# Substitution energy and maximum gap near the Fermi level of point defects in crystals that contain arsenic

The following table gives calculated values for the substitution energy and maximum gap near the Fermi level of 16 point defects in crystals that contain arsenic. All values come from r2SCAN calculations performed in VASP 6.6.1.

\begin{tabular}{lrrrr}
\hline
crystal & crystal structure & defect & substitution energy (eV) & max. gap near the Fermi level (eV) \\
\hline
Al4SbAsP2 & R3m & Te-doped, cell of 32 atoms & 0.228 & 0.9 \\
In6AsP5 & C222 & Ga-doped, cell of 24 atoms & -0.102 & 0.9 \\
Al3AsPN & Imm2 & Ge-doped, cell of 30 atoms & 1.876 & 0.4 \\
BeSnAsP & Cc & B-doped, cell of 32 atoms & 1.827 & 0.6 \\
Al3As2P & Cm & Cd-doped, cell of 36 atoms & 1.952 & 1.8 \\
Al3GaSb3As & R3m & Pb-doped, cell of 32 atoms & 1.243 & 0.3 \\
GaIn3As2P2 & R3m & Si-doped, cell of 32 atoms & 1.707 & 0.6 \\
Al2Ga4As3P3 & P3m1 & Si-doped, cell of 36 atoms & 2.089 & 1.2 \\
AlIn5As4P2 & Pmm2 & Zn-doped, cell of 24 atoms & 0.733 & 0.7 \\
AlGaSbAs & R3m & Te-doped, cell of 28 atoms & 0.546 & 0.9 \\
MgSiAs2 & I-42d & P-doped, cell of 32 atoms & -0.169 & 1.5 \\
GaAs & zinc blende & B-doped, cell of 32 atoms & 1.576 & 1.0 \\
ZnGeAs2 & I-42d & Sn-doped, cell of 32 atoms & -0.008 & 0.5 \\
Ga3Sb2As & I-4m2 & Si-doped, cell of 30 atoms & 1.256 & 0.4 \\
AlGa5As4P2 & Pmm2 & Ge-doped, cell of 24 atoms & 1.797 & 0.9 \\
RbZn4As3 & P4/mmm & Cs-doped, cell of 32 atoms & -0.075 & 0.2 \\
\hline
\end{tabular}

The maximum gap near the Fermi level ranges from 0.2 eV for Cs-doped RbZn4As3 to 1.8 eV for Cd-doped Al3As2P. No clear relation between the maximum gap near the Fermi level and the substitution energy appears in this table.

The energies listed refer to neutral defects and to exchange of atoms with the pure elements.